Volume per atom and density for a set of crystals of two elements

Calculations with r2SCAN in VASP provided the volume per atom and density of 9 crystals of two elements, which are summarized in the table below. The mean atomic mass requires no calculation of the crystal. It is obtained from the formula alone.

| crystal | volume per atom (Å³) | density (g/cm³) | mean atomic mass (u) |
|---|---|---|---|
| GaBi (wurtzite) | 32.1 | 7.22 | 139 |
| CrF2 (P2_1/c) | 13.0 | 3.84 | 30 |
| Cu4Ru (R-3m) | 12.1 | 9.76 | 71 |
| LaPt5 (P6/mmm) | 18.7 | 16.49 | 186 |
| LuB4 (P4/mbm) | 9.8 | 7.41 | 44 |
| NbN (wurtzite) | 13.1 | 6.77 | 53 |
| LaH3 (Fm-3m) | 10.8 | 5.47 | 35 |
| Cu3Ag2 (R-3m) | 14.0 | 9.63 | 81 |
| GaRu (Pnma) | 14.7 | 9.65 | 85 |

The volume per atom and the mean atomic mass tend to rise together: a larger volume per atom usually comes with a higher mean atomic mass. Against this trend, CrF2 has a larger volume per atom than LuB4 (13.0 Å³ versus 9.8 Å³), and still the mean atomic mass of CrF2 is lower: 30 u against 44 u. The largest volume per atom in the table belongs to GaBi, at 32.1 Å³, and the smallest to LuB4, at 9.8 Å³.